Formation energy and band gap for crystals of space group P31m

We calculated the formation energy and band gap of 11 crystals of space group P31m with r2SCAN, using GPAW. The values are collected below.

```
crystal        formation energy (eV/atom)  band gap (eV)
SiGe8Sn3                           0.0830          0.000
MgCd6Hg5Te6S6                     -0.5033          0.000
Ca6As3Br2Cl                       -1.8298          2.204
Ca6Sb3Br2Cl                       -1.6597          1.862
TiW3Si2C6                          0.2141          0.000
Ca6P3Br2Cl                        -1.8267          2.322
Ca6Bi3Br2Cl                       -1.5428          1.466
Zn6P3I2Br                         -0.4803          0.925
Zn6Te5S                           -0.6205          1.643
Si5Ge4Sn3                          0.1321          0.000
Cd5HgTe6                          -0.5033          0.905
```

Replacing the element by the next one down its group lowers the band gap every time: Ca6P3Br2Cl 2.322 eV, Ca6As3Br2Cl 2.204 eV, Ca6Sb3Br2Cl 1.862 eV, Ca6Bi3Br2Cl 1.466 eV. The formation energy mostly runs against the band gap. A crystal whose band gap is larger usually has a lower formation energy.

An exception appears with Zn6P3I2Br, whose band gap of 0.925 eV exceeds that of MgCd6Hg5Te6S6 (0.000 eV). Its formation energy, -0.4803 eV/atom, is nevertheless higher than that of MgCd6Hg5Te6S6, -0.5033 eV/atom. The mean band gap is 1.964 eV for the 4 crystals that contain calcium and 0.496 eV for all others.